**Band gaps for a set of crystals of space group R-3**

The band gaps listed here for 13 crystals of space group R-3 are calculated values. We obtained them with r2SCAN+rVV10 in VASP. The atomic positions and cell shapes were taken from a prior relaxation with PBEsol. The mean atomic mass is included for reference. It follows from the formula and involves no calculation of the crystal.

```
crystal	mean atomic mass (u)	band gap (eV)
Ba2TaBiO6	76	2.85
AlGaO3	29	4.82
Al3GaO6	25	5.53
La2CrNiO6	48	0.00
Li8SnO6	18	4.83
Li8GeO6	15	4.98
La2PtSiO6	60	0.00
ScAl3O6	22	5.65
La2PtGeO6	64	0.00
MgAg2C2O6	33	1.87
Li8PbO6	24	3.06
La2AlFeO6	46	0.00
SeICl	80	1.22
```

- Across the table, a larger band gap tends to go with a lower mean atomic mass.
- Ba2TaBiO6 and La2AlFeO6 are an example where the tendency fails: the band gap of Ba2TaBiO6 is larger (2.85 eV against 0.00 eV), and still its mean atomic mass, 76 u, is higher than the 46 u found for La2AlFeO6.
- Moving one element down a group of the periodic table while keeping the rest fixed gives Li8GeO6 4.98 eV, Li8SnO6 4.83 eV, Li8PbO6 3.06 eV. The band gap drops at every step.